Crystals of space group R3m: minimum optical phonon frequency, transverse speed of sound and elastic constant C33

This entry covers 10 crystals of space group R3m. Their minimum optical phonon frequency, transverse speed of sound and elastic constant C33 were calculated with PBEsol, using VASP.

| crystal | min. optical phonon at Γ (cm⁻¹) | transverse speed of sound (km/s) | C33 (GPa) |
|---|---|---|---|
| Al3Ga2AsP4 | 54.00 | 3.74 | 163.57 |
| Al4As2PN | 54.46 | 3.05 | 187.99 |
| Al2In3As3P2 | 35.96 | 2.69 | 125.67 |
| AlGa2InSb4 | 29.70 | 2.24 | 96.42 |
| SnTe | 30.21 | 2.16 | 69.08 |
| NaAsTeSe | 91.97 | 2.12 | 55.29 |
| MgZnTeSe | 46.98 | 2.01 | 79.16 |
| Cd4HgSe4S | 19.11 | 1.58 | 83.71 |
| AgAuI2 | 15.92 | 0.99 | 52.80 |
| TlNO3 | 77.78 | 0.98 | 13.37 |

Of all entries, Al3Ga2AsP4 shows the highest transverse speed of sound (3.74 km/s). The lowest transverse speed of sound belongs to TlNO3 (0.98 km/s). In this table, the transverse speed of sound tends to be higher where the elastic constant C33 is higher. Cd4HgSe4S has a higher elastic constant C33 than SnTe, at 83.71 GPa against 69.08 GPa. Yet its transverse speed of sound is lower, at 1.58 km/s against 2.16 km/s. Split the table into the 3 crystals that contain phosphorus and the rest. The mean transverse speed of sound is 3.16 km/s for the first group and 1.73 km/s for the second. Calculations of this kind do not show whether all of these crystals can be made. Some exist only on paper.